# Point defects in crystals that contain strontium: calculated change in volume per atom and distance to the site's neighbours

The table below lists the change in volume per atom and distance to the site's neighbours of 9 point defects in crystals that contain strontium. All values were calculated with PET-OMat-S in UPET 0.3.1.

```
crystal,crystal structure,defect,change in volume (%),mean distance to neighbours (Å)
SrCuO2,P4/mmm,12.5% Al,0.178,1.860
SrCu2O3,Cmmm,16.7% N,0.100,1.898
SrFeO2,P4/mmm,6.25% P,4.803,2.254
SrMg2N2,P-3m1,5.56% Sb,1.947,2.297
SrCaAsI,Pmm2,"12.5% Ag, +1% biaxial strain in the (001) plane",0.361,2.515
SrGe2PbO6,P4/mmm,"Y-doped, cell of 40 atoms",0.398,2.640
SrNbRu2Si2,P4mm,25% Bi,4.918,2.821
Sr3V2O8,R-3m,8.33% In,0.353,2.829
Sr2As,I4/mmm,"P-doped, cell of 30 atoms",-0.657,3.366
```

We find no clear connection between the change in volume per atom and the distance to the site's neighbours for these crystals. The 5 crystals that contain oxygen have a mean distance to the site's neighbours of 2.296 Å, compared with 2.750 Å for the remaining crystals.